### Elastic constant C12, longitudinal speed of sound and minimum optical phonon frequency of crystals of space group R3m that contain sulfur

Calculations with PBEsol, carried out in GPAW, yielded the elastic constant C12, longitudinal speed of sound and minimum optical phonon frequency of the 14 crystals of space group R3m that contain sulfur shown in the table.

| crystal | C12 (GPa) | longitudinal speed of sound (km/s) | min. optical phonon at Γ (cm⁻¹) |
|---|---|---|---|
| Ga2CS | 69.7 | 6.0 | 98 |
| ZnSiCS | 66.9 | 7.8 | 120 |
| ScCdPS | 52.9 | 4.6 | 44 |
| AlCdPS | 50.7 | 5.5 | 68 |
| CdZnS2 | 49.4 | 4.7 | 53 |
| ZnHgS2 | 47.6 | 4.0 | 38 |
| Be3CdSe3S | 47.5 | 5.2 | 84 |
| Zn3CdSe3S | 46.8 | 4.3 | 56 |
| Hg2SeS | 44.6 | 3.1 | 22 |
| BeHgS2 | 43.3 | 4.3 | 58 |
| BeCdSeS | 43.2 | 4.7 | 64 |
| Zn2TeS | 39.6 | 4.4 | 52 |
| SnPbTeS | 29.0 | 3.6 | 35 |
| GeSnTeS | 26.2 | 3.8 | 72 |

In most cases, the longitudinal speed of sound is higher where the minimum optical phonon frequency is higher. The tendency is not followed by GeSnTeS and ScCdPS. Although the minimum optical phonon frequency of GeSnTeS is higher (72 cm⁻¹ against 44 cm⁻¹), its longitudinal speed of sound is lower than that of ScCdPS (3.8 km/s against 4.6 km/s). The 3 crystals that contain mercury have a mean longitudinal speed of sound of 3.8 km/s, against 5.0 km/s for the remaining ones.